Table of crystals of space group C2/m with computed density and mean nearest-neighbour distance

Here we have 19 crystals of space group C2/m. Their density and mean nearest-neighbour distance were computed with PBEsol, using GPAW. The mean atomic mass simply comes from the formula and is not an output of the calculations.

| crystal | density (g/cm³) | mean atomic mass (u) | mean nearest-neighbour distance (Å) |
|---|---|---|---|
| LiPSe2 | 4.1 | 48.96 | 2.39 |
| WMo | 15.0 | 139.90 | 2.71 |
| TiSn3Se4S4 | 4.9 | 70.68 | 2.54 |
| HfTiO4 | 6.3 | 48.39 | 1.96 |
| ZnGeO3 | 5.5 | 37.20 | 1.82 |
| Ge3Sn2Se5 | 6.0 | 85.02 | 2.79 |
| NaGa8Ag | 6.0 | 68.86 | 2.68 |
| Sb2As2Te3Se3 | 6.1 | 101.31 | 2.77 |
| Ni3Sn2Bi2 | 10.5 | 118.78 | 2.62 |
| Al8Ge3C3 | 3.5 | 33.56 | 2.10 |
| Rb2GeS3 | 3.1 | 56.62 | 2.57 |
| Ta2W3 | 18.6 | 182.68 | 2.73 |
| Ta3NbC2 | 13.4 | 109.96 | 2.18 |
| Pt3Ge | 18.1 | 164.47 | 2.50 |
| W2Mo3 | 14.1 | 131.11 | 2.72 |
| Ba3Pb3P4S16 | 4.5 | 64.25 | 2.27 |
| Si3C | 2.7 | 24.07 | 1.95 |
| NiCu5 | 9.3 | 62.74 | 2.50 |
| Cs2PbSe3 | 4.9 | 118.32 | 2.92 |

At one end of the mean nearest-neighbour distance range we find Cs2PbSe3 with 2.92 Å, and at the other end ZnGeO3 with 1.82 Å. The mean atomic mass and the mean nearest-neighbour distance move in the same direction for most of these crystals, with a higher mean atomic mass generally meaning a larger mean nearest-neighbour distance. Look at Pt3Ge and Ge3Sn2Se5 to see that the rule is not strict: Pt3Ge has a higher mean atomic mass (164.47 u against 85.02 u), but a smaller mean nearest-neighbour distance (2.50 Å against 2.79 Å).